This table collects calculated maximum atomic spin moment and formation energy for 11 crystals that contain sodium. The calculations were carried out in VASP 6.6.1 with PBE+U. Unlike the other columns, the mean atomic mass comes straight from the formula rather than from the calculations. The calculations say nothing about whether all these crystals can be made, and a number of them exist only on paper.

| crystal | structure | max. spin moment of an atom (μB) | mean atomic mass (u) | formation energy (eV/atom) |
|---|---|---|---|---|
| Na3Li2NiO4 | Pmn2_1 | 2.02 | 20.55 | -1.564 |
| Na2CoSn2O6 | Fdd2 | 2.67 | 39.85 | -1.814 |
| NaCrSbO4 | P4_322 | 3.72 | 37.25 | -1.899 |
| NaMnSbO4 | P4_322 | 4.60 | 37.67 | -2.003 |
| Na3V3O8 | P-3m1 | 1.80 | 24.98 | -2.372 |
| Na2Li2V5O12 | P-3 | 1.73 | 24.12 | -2.378 |
| Na2CrSiO5 | Pmmn | 2.11 | 22.90 | -2.441 |
| NaVSiO5 | C2/c | 0.00 | 22.75 | -2.629 |
| K2NaCo2F7 | Fmmm | 2.76 | 29.34 | -2.686 |
| Na5VF9 | Pmc2_1 | 0.98 | 22.46 | -3.024 |
| NaSrFe2F7 | Imma | 3.79 | 32.30 | -3.121 |

In most cases a larger maximum atomic spin moment goes with a higher mean atomic mass. NaSrFe2F7 goes against this. Its maximum atomic spin moment is larger than that of Na2CoSn2O6 (3.79 μB against 2.67 μB), yet its mean atomic mass is lower (32.30 u against 39.85 u). NaMnSbO4 comes out with the largest maximum atomic spin moment in the table, 4.60 μB, whilst NaVSiO5 has the smallest maximum atomic spin moment, 0.00 μB.